Nitrogen vacancies: density of states near the Fermi level and defect formation energy

Using r2SCAN in VASP 6.6.1, the density of states near the Fermi level and defect formation energy were calculated for 8 nitrogen vacancies, and the results are tabulated below.

| crystal | crystal structure | defect | DOS within 0.4 eV of the Fermi level (states/eV per atom) | defect formation energy (eV) |
|---|---|---|---|---|
| TiMoN | P3m1 | N vacancy, cell of 26 atoms | 0.52 | 3.1 |
| ZrTiN2 | P4/mmm | N vacancy (next to 2 Ti and 4 Zr), cell of 31 atoms | 0.43 | 3.7 |
| ZrHfTi4N6 | C2/m | N vacancy (next to 1 Hf, 3 Ti and 2 Zr), cell of 23 atoms | 0.39 | 3.3 |
| Ta2CN | P3m1 | N vacancy, cell of 35 atoms | 0.38 | 1.9 |
| Zr2HfTiN4 | Pmm2 | N vacancy (site 2 of 4), cell of 31 atoms | 0.37 | 3.7 |
| Hf2Ti3CN4 | R-3m | N vacancy (next to 6 Ti), cell of 39 atoms | 0.35 | 3.1 |
| Zr3HfNb2N6 | P-6m2 | N vacancy (site 1 of 3), cell of 47 atoms | 0.34 | 3.8 |
| TaBiSN2 | P-6m2 | N vacancy (4-fold site), cell of 29 atoms | 0.20 | 0.4 |

The defect formation energy does not follow the density of states near the Fermi level in any clear way here. The highest defect formation energy belongs to the N vacancy in Zr3HfNb2N6 and the lowest defect formation energy to the N vacancy in TaBiSN2.

The defects are neutral, and their energies are for atoms exchanged with the pure elements.